**Point defects in crystals that contain germanium: maximum shift of a host atom and outward shift of the neighbours**

This table collects maximum shift of a host atom and outward shift of the neighbours for 6 point defects in crystals that contain germanium, each calculated with revPBE+D3(BJ) in CP2K 2026.2.

```
crystal    crystal structure                                     defect  max. shift of a host atom (Å)  mean outward shift of neighbours (Å)
GePb3C2                 P3m1               Ge vacancy, cell of 23 atoms                            0.7                                  −0.4
La3AgGeS7               P6_3  S vacancy (site 3 of 3), cell of 23 atoms                            0.4                                  −0.4
ZnGeAsP                  R3m               Zn vacancy, cell of 27 atoms                            0.3                                  −0.3
Ge3Sn3N8                Imm2  N vacancy (site 3 of 4), cell of 27 atoms                            0.3                                   0.0
GeSn3O8                 P2/m  O vacancy (site 1 of 4), cell of 23 atoms                            0.1                                   0.0
SiGeO4               P-42_1m        Si-on-Ge antisite, cell of 24 atoms                            0.1                                  −0.1
```

Crystals with a larger outward shift of the neighbours mostly have a smaller maximum shift of a host atom. The trend does not hold for the N vacancy in Ge3Sn3N8 and the Si-on-Ge antisite in SiGeO4. Although the outward shift of the neighbours of the N vacancy in Ge3Sn3N8 is larger (0.0 Å versus −0.1 Å), its maximum shift of a host atom is larger (0.3 Å versus 0.1 Å).